I ran PBE calculations in VASP 6.6.1 for 12 crystals of space group P4/mbm and collected their volume per atom and density in the table below. I derived the mean atomic mass from each formula. It is not an output of the calculations.

```
crystal	mean atomic mass (u)	volume per atom (Å³)	density (g/cm³)
Bi	209.0	38.0	9.122
In	114.8	30.9	6.168
Ba3C2	87.2	29.8	4.854
Se	79.0	25.2	5.202
Ge2Sb2Te	103.3	24.6	6.960
Si2Sb	59.3	22.7	4.331
Ge	72.6	21.0	5.746
Na3SF	24.0	17.9	2.223
P	31.0	15.8	3.261
Zr2OF2	47.3	15.5	5.076
CaSc2N2	31.6	13.6	3.853
B3P2	18.9	11.4	2.740
```

- The density ranges from 2.223 g/cm³ for Na3SF to 9.122 g/cm³ for Bi.
- I see a tendency for the density to follow the mean atomic mass: where the mean atomic mass is higher, the density is mostly higher too.
- Not every crystal fits. Compared with Ge, Ba3C2 has a higher mean atomic mass (87.2 u versus 72.6 u) but a lower density (4.854 g/cm³ versus 5.746 g/cm³).
- Although the atoms of Ba3C2 are heavier, it is less dense than Ge because they take up more room, 29.8 Å³ per atom against 21.0 Å³.